**Results for point defects in crystals that contain arsenic: maximum shift of a host atom, outward shift of the neighbours and defect formation energy**

Values of maximum shift of a host atom, outward shift of the neighbours and defect formation energy for 8 point defects in crystals that contain arsenic are given below. They were calculated with VASP at the r2SCAN level.

| crystal | crystal structure | defect | max. shift of a host atom (Å) | mean outward shift of neighbours (Å) | defect formation energy (eV) |
|---|---|---|---|---|---|
| K4ZnAsP | R3m | P-on-As antisite, cell of 28 atoms | 0.07 | -0.1 | 0.2 |
| AlGa5As2N4 | P3m1 | As-on-N antisite (site 3 of 4), cell of 36 atoms | 0.35 | 0.3 | 1.2 |
| Cd2AsP3 | C2 | P-on-Cd antisite, cell of 24 atoms | 0.27 | 0.0 | 2.6 |
| AlGaIn2SbAs3 | Pm | As-on-In antisite (next to 2 As and 2 Sb), cell of 32 atoms | 0.09 | 0.0 | 1.6 |
| AlGaSbAs | P3m1 | Al-on-As antisite, cell of 36 atoms | 0.11 | 0.0 | 2.5 |
| Ga5InAs6 | Cm | Ga vacancy (site 4 of 5), cell of 23 atoms | 0.24 | -0.2 | 3.5 |
| BAs | – | As vacancy, sheet, cell of 31 atoms | 0.68 | -0.3 | 6.6 |
| Al7Sb6As | R3m | Al vacancy (site 3 of 7), cell of 41 atoms | 0.22 | -0.2 | 3.2 |

A larger outward shift of the neighbours tends to go with a lower defect formation energy. This is a tendency, not a strict rule. The P-on-Cd antisite in Cd2AsP3 and the P-on-As antisite in K4ZnAsP go against this tendency. The P-on-Cd antisite in Cd2AsP3 has the larger outward shift of the neighbours of the two (0.0 Å against -0.1 Å). Yet its defect formation energy is higher: 2.6 eV against 0.2 eV. The outward shift of the neighbours ranges from -0.3 Å for the As vacancy in BAs to 0.3 Å for the As-on-N antisite in AlGa5As2N4. Only neutral defects are considered. The reference for exchanged atoms is the pure elements.